Using GPAW at the PBEsol level, we calculated the work function and density of states near the Fermi level of 10 single layers. The table summarizes the results. Before the calculations, each crystal structure was relaxed with PBE.

```
crystal,work function (eV),DOS within 0.2 eV of the Fermi level (states/eV per atom)
MoSnS4,5.991,0.393
ScNb2InSe4S4,5.622,0.187
ZrTiWS6,5.550,0.588
MoSnSe4,5.383,0.357
NbS2,5.365,0.621
ScNbTe2Se2,5.174,0.364
Ti2SeS2,4.691,0.788
YCBr,4.627,0.281
Y2C2IBr,4.526,0.304
ReMoSe4,4.317,0.490
```

The largest work function belongs to MoSnS4 (5.991 eV), the smallest to ReMoSe4 (4.317 eV). The density of states near the Fermi level and the work function show no clear relation in this table. The mean work function is 5.444 eV among the 5 crystals that contain sulfur and 4.805 eV among the others.